The table below lists the calculated mean nearest-neighbour distance and surface energy of 14 films that contain silver, obtained with PET-MAD-S 1.6 in UPET 0.3.1.

```
crystal,crystal structure,film,mean nearest-neighbour distance (Å),surface energy (J/m²)
AlAgO2(10-10),P6_3/mmc,7.5 Å,1.93,1.0
Ti4Al5Ag(110),P4/mmm,4.0 Å,2.74,1.6
Hf4CuAg(100),C2/m,17.0 Å,2.83,2.7
Ag2GeS3(010),Cmc2_1,6.9 Å,2.27,0.2
Ag2Se(001),P2_12_12_1,3.8 Å,2.59,0.3
AlAgSe2(110),I-42d,10.7 Å,2.42,0.4
CuAg2Sn(100),Pmmn,4.7 Å,2.75,0.8
Cu2AgAuSn2(100),I4mm,4.1 Å,2.57,0.8
LuYAgOs(110),F-43m,7.2 Å,2.91,1.4
Ag2Pt3(001),C2/m,4.5 Å,2.72,1.3
ZrAg5(110),P4/mmm,6.2 Å,2.85,1.2
ZnCuAgPt(110),Pmm2,11.2 Å,2.59,1.1
LiAgF2(10-10),R-3m,5.1 Å,1.91,0.5
LiAg(110),CsCl type,13.4 Å,2.69,0.6
```

At one end of the range sits Hf4CuAg(100), with a surface energy of 2.7 J/m². At the other end is Ag2GeS3(010), with 0.2 J/m². The mean nearest-neighbour distance and the surface energy tend to rise together, with a larger mean nearest-neighbour distance generally accompanied by a higher surface energy.

Not every crystal follows this pattern. Compare Ag2Se(001) and AlAgO2(10-10), whose mean nearest-neighbour distance values are 2.59 Å and 1.93 Å, respectively. Although the mean nearest-neighbour distance of Ag2Se(001) is larger, its surface energy (0.3 J/m²) is lower than that of AlAgO2(10-10) (1.0 J/m²). The mean nearest-neighbour distance of Hf4CuAg(100), 2.83 Å, is close to that of ZrAg5(110), 2.85 Å. Their surface energy values, however, are clearly apart (2.7 J/m² for Hf4CuAg(100) and 1.2 J/m² for ZrAg5(110)).